We have now completed PET-OMat-S calculations in UPET for 13 crystals that contain lead, and the table below gives the resulting elastic constant C44 and shear modulus for each of them.

```
crystal,C44 (GPa),shear modulus (GPa)
Pb5Se3S2 (R-3m),37.9,24.1
MgPbS2 (P4/mmm),25.3,34.5
ZnPbSeS (R3m),9.5,14.0
Si3Ge3PbC (R3m),31.9,29.4
Cd2GePbO6 (R3),54.1,60.3
Pb7Se3S4 (R-3m),38.6,24.7
CdPbSe2 (P4/mmm),16.9,25.1
TiCrPb2O6 (P4/mmm),93.6,71.0
LaPb2BiO6 (R-3),42.4,34.2
Pb3TeSeS (P3m1),34.0,21.4
Si3Pb3N8 (P-6),44.4,51.3
CdPbTe2 (R-3m),16.5,14.9
ThCoPb (P-62m),51.7,38.4
```

Looking across the table, the shear modulus and the elastic constant C44 mostly move together, so that a higher shear modulus usually comes with a higher elastic constant C44. The comparison between MgPbS2 and Pb7Se3S4 runs the other way. Although the shear modulus of MgPbS2 is higher, at 34.5 GPa against 24.7 GPa, its elastic constant C44 is lower, at 25.3 GPa against 38.6 GPa. A further exception appears in the comparison of CdPbSe2 with Pb3TeSeS, where the higher shear modulus belongs to CdPbSe2 (25.1 GPa as opposed to 21.4 GPa) even though the elastic constant C44 of CdPbSe2, 16.9 GPa, is lower than that of Pb3TeSeS, 34.0 GPa. The mean elastic constant C44 of the 3 crystals that contain oxygen is 63.4 GPa. The crystals that remain have a mean elastic constant C44 of 30.7 GPa.

These results leave open whether every one of the crystals can be produced, since some of them exist only as calculated structures.